### Computed volume per atom and band gap for crystals of space group Pm that contain nitrogen

The table below lists the volume per atom and band gap of 13 crystals of space group Pm that contain nitrogen, as calculated with PBEsol in VASP 6.6.1. The mean atomic mass is included for reference. It is obtained from the formula and does not depend on the calculations.

```json
[
  {"crystal": "Al3Ga2B3N8", "volume per atom (Å³)": 8.8, "band gap (eV)": 3.5, "mean atomic mass (u)": 23},
  {"crystal": "GaInB2N4", "volume per atom (Å³)": 10.5, "band gap (eV)": 0.7, "mean atomic mass (u)": 33},
  {"crystal": "Al2Ga2AsN3", "volume per atom (Å³)": 13.4, "band gap (eV)": 0.0, "mean atomic mass (u)": 39},
  {"crystal": "ScZnAlSnN4", "volume per atom (Å³)": 12.8, "band gap (eV)": 0.8, "mean atomic mass (u)": 39},
  {"crystal": "MgScGaSnN4", "volume per atom (Å³)": 13.3, "band gap (eV)": 1.2, "mean atomic mass (u)": 39},
  {"crystal": "Sc4AlIn3N8", "volume per atom (Å³)": 11.4, "band gap (eV)": 1.1, "mean atomic mass (u)": 41},
  {"crystal": "Sc3GaIn2As2N8", "volume per atom (Å³)": 14.0, "band gap (eV)": 0.0, "mean atomic mass (u)": 44},
  {"crystal": "Mg3Zn3W2N8", "volume per atom (Å³)": 12.5, "band gap (eV)": 3.0, "mean atomic mass (u)": 47},
  {"crystal": "ZnGa2SnN4", "volume per atom (Å³)": 12.4, "band gap (eV)": 0.2, "mean atomic mass (u)": 47},
  {"crystal": "AlGa2InP3N", "volume per atom (Å³)": 18.7, "band gap (eV)": 0.0, "mean atomic mass (u)": 49},
  {"crystal": "GaIn2N3", "volume per atom (Å³)": 14.0, "band gap (eV)": 0.0, "mean atomic mass (u)": 57},
  {"crystal": "ZnIn2SnN4", "volume per atom (Å³)": 14.5, "band gap (eV)": 0.0, "mean atomic mass (u)": 59},
  {"crystal": "HfTiMo2N2", "volume per atom (Å³)": 12.5, "band gap (eV)": 0.0, "mean atomic mass (u)": 74}
]
```

In general, the larger the band gap, the smaller the volume per atom, with some exceptions. MgScGaSnN4 and ZnGa2SnN4 form an exception: the larger band gap belongs to MgScGaSnN4 (1.2 eV, compared with 0.2 eV), whereas its volume per atom (13.3 Å³) is larger than that of ZnGa2SnN4 (12.4 Å³). A similar departure is observed when Mg3Zn3W2N8 is compared with GaInB2N4. The band gap is larger for Mg3Zn3W2N8 (3.0 eV) than for GaInB2N4 (0.7 eV), whereas the volume per atom of Mg3Zn3W2N8 (12.5 Å³) is larger than that of GaInB2N4 (10.5 Å³).

The band gaps reported here, calculated with PBEsol, are usually smaller than measured values.